**Tabulated density, lattice parameter a, minimum optical phonon frequency and maximum zone-centre phonon frequency without LO shift for crystals of space group Fm-3m**

For 12 crystals of space group Fm-3m, the density, lattice parameter a, minimum optical phonon frequency and maximum zone-centre phonon frequency without LO shift were calculated with PET-MAD-S 1.6+D3(BJ) in UPET, and the results are collected in the following table.

```
crystal,density (g/cm³),a (Å),min. optical phonon at Γ (cm⁻¹),"max. phonon at Γ, no LO shift (cm⁻¹)"
Ba2TaBiO6,8.0,8.57,-143.32,792
Ba2SnPbO6,7.8,8.41,-91.51,731
Rb2PtI6,5.4,11.16,12.33,186
Cs2PdI6,5.3,11.25,35.79,202
Ca2ZrSnO6,4.8,8.11,-238.31,894
Cs2PdBr6,4.8,10.59,48.07,252
Rb2TaNbS6,4.6,9.71,-88.13,464
SrV2O6,4.6,7.45,-438.14,876
Cs2PdF6,4.5,8.93,72.21,592
Cs2SnF6,4.4,9.08,71.34,552
Cs2GeF6,4.2,8.91,76.13,586
Cs2SiF6,3.9,8.82,77.44,724
```

The minimum optical phonon frequency and the density are broadly related in the opposite sense, a higher minimum optical phonon frequency usually going with a lower density. The tendency does not hold for Rb2PtI6 and SrV2O6. Here Rb2PtI6 has the higher minimum optical phonon frequency (12.33 cm⁻¹, against -438.14 cm⁻¹ for SrV2O6), but its density, 5.4 g/cm³, is higher than the 4.6 g/cm³ found for SrV2O6. A negative entry in the table of phonon frequencies is to be read as an imaginary frequency. Where one occurs, the structure is not stable in this form.